**Table of band gap on the k-point mesh and maximum atomic spin moment: crystals of three elements**

This table covers 15 crystals of three elements. Their band gap on the k-point mesh and maximum atomic spin moment come from r2SCAN calculations run in VASP. The crystal structures were relaxed beforehand with PBE+U. A gap below 0.1 eV counts as zero. Of the quantities shown, the mean atomic mass is the one set by the formula alone.

| crystal | gap on the k-point mesh (eV) | max. spin moment of an atom (μB) | mean atomic mass (u) |
|---|---|---|---|
| Fe2S2O9 (Fdd2) | 0.0 | 3.1 | 24.6 |
| CaVO3 (Pnma) | 0.0 | 0.9 | 27.8 |
| Mn4BO7 (P6_3) | 0.0 | 4.3 | 28.5 |
| Mn4CrO8 (C2/m) | 0.0 | 4.5 | 30.7 |
| SrV7O12 (R-3) | 0.0 | 2.0 | 31.8 |
| K5CoO4 (Pmn2_1) | 0.8 | 2.9 | 31.8 |
| Mn4InO8 (P6_3mc) | 0.0 | 4.4 | 35.6 |
| InCo7O12 (Im-3) | 0.2 | 1.9 | 36.0 |
| Ba2Mn7F18 (P-1) | 3.2 | 4.6 | 37.1 |
| Fe7IrO12 (C2/m) | 0.0 | 4.1 | 38.8 |
| V3Cd2O8 (C2/m) | 0.5 | 1.0 | 38.9 |
| Ni2Te2O9 (Fdd2) | 0.0 | 1.3 | 39.7 |
| Ba2Ni3F10 (C2/m) | 3.2 | 1.8 | 42.7 |
| Mn2TeO4 (P2_1/c) | 1.0 | 4.5 | 43.1 |
| Co2Te3O9 (P6_3/m) | 0.8 | 3.0 | 46.0 |

No clear link between the band gap on the k-point mesh and the maximum atomic spin moment appears in these data. Ba2Mn7F18 has the largest maximum atomic spin moment, 4.6 μB, while CaVO3 has the smallest, 0.9 μB. Of the crystals listed, 5 contain manganese. Their mean maximum atomic spin moment is 4.5 μB, while that of the others is 2.2 μB.